For 10 crystals that contain barium I calculated the band gap and mean nearest-neighbour distance with r2SCAN, running the calculations in VASP 6.6.1. The table lists the results. The column with the mean atomic mass comes from the formulas, not from the calculations.

| crystal | structure | mean atomic mass (u) | band gap (eV) | mean nearest-neighbour distance (Å) |
|---|---|---|---|---|
| BaCaTi2O6 | P4mm | 36.9 | 2.23 | 2.073 |
| Ba2MgB2O6 | R-3m | 37.9 | 5.60 | 1.700 |
| BaAlSiH | P3m1 | 48.4 | 1.01 | 2.141 |
| Ba2CaWO6 | I4/m | 59.5 | 3.32 | 2.145 |
| BaSrS3 | I4_1md | 64.2 | 1.81 | 2.670 |
| Ba2Ni5Ge4 | C2/m | 78.1 | 0.00 | 2.500 |
| BaS | zinc blende | 84.7 | 3.07 | 3.047 |
| BaCaAsI | Pmm2 | 94.8 | 0.88 | 2.988 |
| BaPt2B2 | I4/mmm | 109.8 | 0.00 | 2.423 |
| BaAlPb | P-6m2 | 123.8 | 0.00 | 3.083 |

On the whole, a higher mean atomic mass goes with a larger mean nearest-neighbour distance in this table. Against this tendency, the mean nearest-neighbour distance of BaPt2B2 (2.423 Å) is smaller than that of BaSrS3 (2.670 Å), although BaPt2B2 has a higher mean atomic mass (109.8 u against 64.2 u). The mean nearest-neighbour distance is largest for BaAlPb, at 3.083 Å, and smallest for Ba2MgB2O6, at 1.700 Å.